We calculated ionisation energy, band gap and electron affinity for 14 films that contain silicon with r2SCAN, using VASP 6.6.1, and put the results in the table below. For the structures, we started from ones relaxed with LDA.

```
crystal           crystal structure                     film  ionisation energy (eV)  band gap (eV)  electron affinity (eV)
Si2N2O(110)                       –   14 Å, N at the surface                     6.9           4.33                   2.612
Si15Sb2N18(0001)                  –   7 Å, Sb at the surface                     5.4           1.80                   3.626
Si3N4(0001)                  P6_3/m                    5.8 Å                     6.4           2.76                   3.594
SiC(110)                zinc blende          9.2 Å, H-capped                     5.3           2.40                   2.907
Si5Se2O8(001)                     –   9 Å, Se at the surface                     6.8           2.79                   3.996
NaAlSi(100)                  P4/nmm                    4.1 Å                     3.3           0.58                   2.685
SiGeO4(100)                 P-42_1m                    8.5 Å                     8.9           3.83                   5.036
Si6SbN5O3(110)                    –  14 Å, Sb at the surface                     5.2           0.84                   4.333
MgSiO3(001)                    Pnma                    9.5 Å                     7.0           4.29                   2.712
HfSiO4(010)                    Cmmm                   12.9 Å                     7.5           2.18                   5.367
SiSn(100)                      Pmma         16.6 Å, H-capped                     4.5           0.82                   3.686
LiSi2N3(110)                 Cmc2_1                   13.7 Å                     5.8           4.21                   1.564
Si2GeN4(010)                 P2_1/m                    7.4 Å                     6.0           1.29                   4.724
SiO2(001)                  P4_32_12                   12.0 Å                     8.2           4.42                   3.796
```

The range of ionisation energy runs from 3.3 eV for NaAlSi(100) up to 8.9 eV for SiGeO4(100). In most cases, a crystal with a larger band gap also has a higher ionisation energy. One exception is LiSi2N3(110) against HfSiO4(010): LiSi2N3(110) has the larger band gap (4.21 eV versus 2.18 eV), but its ionisation energy is lower, 5.8 eV versus 7.5 eV. Of the crystals listed, 7 contain oxygen. Their ionisation energy averages 7.2 eV, against 5.2 eV for the remaining ones.